## Bulk modulus, heat capacity at 300 K and Debye temperature of crystals of space group P-3m1

For this table I ran VASP with PBEsol on 10 crystals of space group P-3m1 and took their bulk modulus, heat capacity at 300 K and Debye temperature from the output.

```
crystal   bulk modulus (GPa)  isobaric heat capacity at 300 K (J/(K·mol of atoms))  elastic Debye temperature (K)
Sc2AlN3                225.1                                                 18.48                          916.3
Al3Co2Rh               199.0                                                 22.30                          585.8
Al3Rh2Ru               217.9                                                 22.42                          552.8
HfTaC2                 269.3                                                 19.94                          518.9
Ti3Ru2Os               246.5                                                 23.04                          470.9
ZrTi2Os3               250.4                                                 23.42                          400.4
Sn3Te2S                 51.1                                                 25.79                          237.7
GeSn                    49.1                                                 24.06                          212.3
Mg3Bi2                  40.3                                                 24.55                          178.9
Cs3BrCl2                17.5                                                 27.27                          152.8
```

The heat capacity at 300 K ranges from 18.48 J/(K·mol of atoms) for Sc2AlN3 up to 27.27 J/(K·mol of atoms) for Cs3BrCl2. As far as I can see, heat capacity at 300 K tends to drop as Debye temperature rises in this set. One case that goes against this is Al3Co2Rh and HfTaC2: Al3Co2Rh has the higher Debye temperature of the two (585.8 K against 518.9 K), yet its heat capacity at 300 K of 22.30 J/(K·mol of atoms) is higher than the 19.94 J/(K·mol of atoms) of HfTaC2. For the 3 crystals that contain aluminium I get a mean heat capacity at 300 K of 21.07 J/(K·mol of atoms), against 24.01 J/(K·mol of atoms) for all the others.